### Calculated maximum atomic spin moment and band gap for crystals that contain oxygen

The maximum atomic spin moment and band gap of 9 crystals that contain oxygen follow. They were calculated with VASP 6.6.1, using LDA+U. Before these calculations, the structures were relaxed with r2SCAN.

| crystal | structure | max. spin moment of an atom (μB) | band gap (eV) |
|---|---|---|---|
| Na4FeO3 | Cc | 3.678 | 1.11 |
| Li3Fe3PdO8 | R-3m | 4.223 | 0.98 |
| MnRh2O4 | spinel | 4.469 | 0.75 |
| CaMnO3 | cubic perovskite | 2.875 | 0.59 |
| La2NiO4 | I4/mmm | 1.772 | 0.58 |
| SrCaRu2O6 | Imm2 | 0.713 | 0.00 |
| NiRh2O4 | spinel | 1.500 | 0.00 |
| Sr2CoWO6 | Fm-3m | 2.743 | 0.00 |
| Sr2TiRuO6 | P4/mmm | 0.119 | 0.00 |

Crystals that contain strontium: 3 entries, mean band gap 0.00 eV. All others: mean band gap 0.67 eV. There is a positive tendency. Where the maximum atomic spin moment is larger, the band gap is mostly larger too. Not every pair fits. For MnRh2O4 the maximum atomic spin moment is 4.469 μB and the band gap is 0.75 eV. For Na4FeO3 they are 3.678 μB and 1.11 eV. The band gap of MnRh2O4 is smaller, although its maximum atomic spin moment is larger.